# Fermi velocity and lattice parameter c computed for crystals of the WC type

The table below gives the Fermi velocity and lattice parameter c of 11 crystals of the WC type. All values come from r2SCAN calculations carried out in the unnamed code.

| crystal | mean Fermi velocity (×10⁵ m/s) | c (Å) |
|---|---|---|
| MoB | 4.230 | 2.975 |
| TiTe | 2.031 | 3.635 |
| CuAg | 11.645 | 4.381 |
| ZnPt | 8.048 | 4.075 |
| VSe | 3.025 | 3.247 |
| CuPt | 7.891 | 4.284 |
| AlSn | 13.213 | 3.165 |
| LuTe | 3.847 | 3.968 |
| ZrHf | 3.715 | 5.104 |
| CaEu | 3.225 | 6.572 |
| CuAu | 11.772 | 4.269 |

For the lattice parameter c, CaEu marks the upper end of the table at 6.572 Å, and MoB marks the lower end at 2.975 Å. The data reveal no systematic link between the Fermi velocity and the lattice parameter c.